# Crystals that contain thallium: calculated Grüneisen parameter, transverse speed of sound and Young's modulus

For 15 crystals that contain thallium, the Grüneisen parameter, transverse speed of sound and Young's modulus were obtained from PBEsol calculations in VASP and are collected in the following table.

| crystal | Grüneisen parameter at 300 K | transverse speed of sound (km/s) | Young's modulus (GPa) |
|---|---|---|---|
| LiTl (CsCl type) | 1.7 | 1.5 | 47.2 |
| LiTlSe2 (I-42d) | 0.5 | 1.4 | 30.2 |
| Y2TlAg (Heusler) | 1.6 | 1.9 | 76.7 |
| SrTl (CsCl type) | 1.5 | 1.5 | 44.2 |
| TlBiTeSe (C2/m) | 1.7 | 1.6 | 53.9 |
| TlCuSe2 (I-42d) | 0.8 | 1.6 | 51.0 |
| Sc3TlB (Pm-3m) | 1.3 | 3.1 | 139.9 |
| Y3TlC (Pm-3m) | 1.3 | 3.1 | 159.7 |
| InTlTe2 (I4/mcm) | 1.7 | 1.4 | 39.4 |
| TlBr (rock salt) | 1.9 | 1.0 | 19.7 |
| GaTlAsP (R3m) | 0.8 | 2.3 | 82.5 |
| YTlS2 (R-3m) | 1.7 | 2.2 | 74.2 |
| Sc3TlC (Pm-3m) | 1.3 | 3.7 | 205.9 |
| LuTl3 (Cu3Au type) | 2.2 | 1.1 | 45.8 |
| TlPd3 (I4/mmm) | 2.5 | 1.9 | 128.0 |

Crystals with a higher Young's modulus tend to have a higher transverse speed of sound as well. This tendency does not hold for LuTl3 and LiTlSe2. Although LuTl3 has the higher Young's modulus of the two (45.8 GPa against 30.2 GPa), its transverse speed of sound, 1.1 km/s, is lower than that of LiTlSe2, 1.4 km/s.